Computed Poisson's ratio and lattice parameter a across crystals of space group P2_1/c that contain oxygen

This table collects calculated Poisson's ratio and lattice parameter a for 6 crystals of space group P2_1/c that contain oxygen, obtained with SevenNet-l3i5+D3(BJ) in SevenNet 0.13.0.

| crystal | Poisson's ratio | a (Å) |
|---|---|---|
| HfO2 | 0.28 | 5.106 |
| SrSnO2 | 0.27 | 5.034 |
| Ca2HfSnO6 | 0.28 | 5.552 |
| BaLa2HfO6 | 0.31 | 5.889 |
| ZrHfO4 | 0.31 | 5.855 |
| KAuO2 | 0.34 | 5.878 |

Where the Poisson's ratio is higher, the lattice parameter a is usually larger too. Compare KAuO2 and BaLa2HfO6: the Poisson's ratio is 0.34 for KAuO2 and 0.31 for BaLa2HfO6, yet the lattice parameter a of KAuO2, 5.878 Å, is smaller than that of BaLa2HfO6, 5.889 Å. The Poisson's ratio ranges from 0.27 for SrSnO2 to 0.34 for KAuO2.